### Calculated surface energy, band gap, electron affinity and ionisation energy of films that contain bromine

The table summarizes PBEsol results from SIESTA 5.4.2 for the surface energy, band gap, electron affinity and ionisation energy of 9 films that contain bromine.

| crystal | crystal structure | film | surface energy (J/m²) | band gap (eV) | electron affinity (eV) | ionisation energy (eV) |
|---|---|---|---|---|---|---|
| Cs3BrCl2(10-10) | P-3m1 | 8.6 Å | 0.317 | 3.844 | 0.99 | 4.83 |
| CaBr2(001) | rutile | 4.4 Å | 0.291 | 5.107 | 2.05 | 7.16 |
| TlSbPBr(11-20) | R3m | 7.9 Å | 0.270 | 1.061 | 3.06 | 4.13 |
| RbBr(110) | rock salt | 19.4 Å | 0.269 | 3.942 | 1.18 | 5.12 |
| RbBrO3(11-20) | R3m | 12.3 Å | 0.228 | 3.523 | 3.06 | 6.59 |
| TlBr(110) | rock salt | 9.3 Å | 0.205 | 2.730 | 2.54 | 5.27 |
| NaBr(001) | rock salt | 14.8 Å | 0.170 | 4.381 | 1.83 | 6.21 |
| Cs2SnBrCl5(100) | I4mm | 3.7 Å | 0.168 | 2.757 | 3.75 | 6.51 |
| Cs2PtBr6(110) | Fm-3m | 15.0 Å | 0.160 | 1.172 | 4.90 | 6.07 |

In this set the electron affinity and the band gap pull in opposite directions: where the electron affinity is larger, the band gap is mostly smaller. Not every crystal follows this pattern. Compare CaBr2(001) and Cs3BrCl2(10-10), whose electron affinity values are 2.05 eV and 0.99 eV, respectively. Although the electron affinity of CaBr2(001) is larger, its band gap (5.107 eV) is larger than that of Cs3BrCl2(10-10) (3.844 eV). Of all entries, Cs2PtBr6(110) shows the largest electron affinity, 4.90 eV, and Cs3BrCl2(10-10) the smallest, 0.99 eV.